# Films that contain aluminium compared by density of states near the Fermi level, work function, surface energy and band gap

Here we collect 10 films that contain aluminium and list their density of states near the Fermi level, work function, surface energy and band gap. All values were calculated with PBE, using VASP.

```
crystal,crystal structure,film,DOS within 0.2 eV of the Fermi level (states/eV per atom),work function (eV),surface energy (J/m²),band gap (eV)
LaAl3Ag(100),I4mm,10.9 Å,0.52,3.91,1.108,0.00
AlCu(100),C2/m,8.9 Å,0.36,4.06,1.312,0.00
TiTaAl8(110),P2/m,7.6 Å,0.56,4.18,1.272,0.00
TiAl2(010),Cmmm,18.2 Å,0.47,4.25,1.555,0.00
Al2Mo(010),Cmmm,12.1 Å,0.93,4.29,1.847,0.00
AlW2Si3(110),P4mm,6.9 Å,0.74,4.32,2.177,0.00
AlNiCu(110),half-Heusler,9.9 Å,0.49,4.33,1.223,0.00
Ti2AlCu(110),Pmmm,4.7 Å,1.37,4.51,1.685,0.00
Al3NiPt(11-20),P3m1,4.2 Å,0.66,4.63,1.507,0.00
AlPt(101),P4/mmm,12.8 Å,0.28,4.85,0.986,0.00
```

Of all the crystals listed, AlW2Si3(110) has the highest surface energy (2.177 J/m²) and AlPt(101) the lowest (0.986 J/m²). On the whole, density of states near the Fermi level and surface energy move in the same direction here. Crystals with a higher density of states near the Fermi level mostly show a higher surface energy. The tendency does not hold everywhere. Take LaAl3Ag(100) and AlCu(100): LaAl3Ag(100) has the higher density of states near the Fermi level, 0.52 states/eV per atom against 0.36 states/eV per atom, but its surface energy of 1.108 J/m² is lower than the 1.312 J/m² of AlCu(100). TiTaAl8(110) and TiAl2(010) likewise do not follow the tendency. With 0.56 states/eV per atom, TiTaAl8(110) has the higher density of states near the Fermi level (compared with 0.47 states/eV per atom for TiAl2(010)), but the surface energy of TiTaAl8(110) is lower, 1.272 J/m² as opposed to 1.555 J/m².